# Calculated phonon-limited resistivity at 300 K, electron–phonon coupling constant, lattice parameter b and lattice parameter a of crystals of space group Fmmm that contain silicon

Calculations with r2SCAN in the unnamed code gave the phonon-limited resistivity at 300 K, electron–phonon coupling constant, lattice parameter b and lattice parameter a listed here for 12 crystals of space group Fmmm that contain silicon.

<table>
<tr><th>crystal</th><th>resistivity from phonons at 300 K (μΩ cm)</th><th>electron–phonon coupling λ</th><th>b (Å)</th><th>a (Å)</th></tr>
<tr><td>NbW2Si6</td><td>17</td><td>0.23</td><td>7.9197</td><td>4.569</td></tr>
<tr><td>TiMoSi</td><td>51</td><td>0.55</td><td>8.2943</td><td>4.973</td></tr>
<tr><td>VW2Si6</td><td>19</td><td>0.21</td><td>7.7900</td><td>4.504</td></tr>
<tr><td>ZrMoSi</td><td>54</td><td>0.59</td><td>8.3929</td><td>5.154</td></tr>
<tr><td>ZrTaSi</td><td>27</td><td>0.36</td><td>8.7928</td><td>5.181</td></tr>
<tr><td>W2MoSi6</td><td>12</td><td>0.09</td><td>7.8086</td><td>4.539</td></tr>
<tr><td>TaNbSi</td><td>41</td><td>0.36</td><td>8.7381</td><td>5.072</td></tr>
<tr><td>HfMoSi</td><td>51</td><td>0.62</td><td>8.4378</td><td>5.105</td></tr>
<tr><td>HfTaSi</td><td>28</td><td>0.38</td><td>8.7879</td><td>5.131</td></tr>
<tr><td>NbMoSi</td><td>48</td><td>0.77</td><td>8.4349</td><td>5.042</td></tr>
<tr><td>TaW2Si6</td><td>17</td><td>0.23</td><td>7.9051</td><td>4.570</td></tr>
<tr><td>TaMoSi</td><td>62</td><td>0.92</td><td>8.4633</td><td>5.012</td></tr>
</table>

At the top of the range in lattice parameter a stood ZrTaSi with 5.181 Å, and at the bottom VW2Si6 with 4.504 Å. On the whole, the lattice parameter b rose with the lattice parameter a, though not in every case. This did not hold for ZrMoSi and TaNbSi. ZrMoSi had a larger lattice parameter a (5.154 Å, against 5.072 Å for TaNbSi), and yet its lattice parameter b was smaller: 8.3929 Å against 8.7381 Å. The lattice parameter a increased steadily along VW2Si6 4.504 Å, NbW2Si6 4.569 Å, TaW2Si6 4.570 Å, where only one element changed down its group.